# Overview of the calculated ionisation energy, band gap and electron affinity of films that contain oxygen

For 10 films that contain oxygen, the ionisation energy, band gap and electron affinity were calculated with HSE06@PBE. The calculations were performed with GPAW, and the results are collected in the table. Prior to these calculations, all structures had been relaxed with PBE.

```
crystal,crystal structure,film,ionisation energy (eV),band gap (eV),electron affinity (eV)
GeSnO4(001),P2_1/c,9.9 Å,8.857,2.024,6.83
AlGa2InO6(100),–,"12 Å, In at the surface",7.805,3.816,3.99
GeO2(001),rutile,4.4 Å,8.348,1.993,6.36
Ga2SiGeO7(010),Cm,8.1 Å,8.711,3.542,5.17
Y2Si2O7(110),C2/m,5.4 Å,7.424,5.359,2.07
SnO2(100),Pbcn,7.2 Å,9.310,2.694,6.62
CaO(110),rock salt,8.6 Å,4.791,3.428,1.36
MgZnCdO3(11-20),P3m1,9.4 Å,6.405,2.187,4.22
RbLuSO(11-20),R3m,3.7 Å,5.608,3.822,1.79
MgBe3O4(11-20),P3m1,7.2 Å,7.347,5.548,1.80
```

The ionisation energies and electron affinities in the table are broadly correlated: crystals with a higher ionisation energy mostly show a larger electron affinity. Counter to this tendency, the electron affinity of Y2Si2O7(110) (2.07 eV) is smaller than that of MgZnCdO3(11-20) (4.22 eV), even though the ionisation energy of Y2Si2O7(110) is higher (7.424 eV vs 6.405 eV).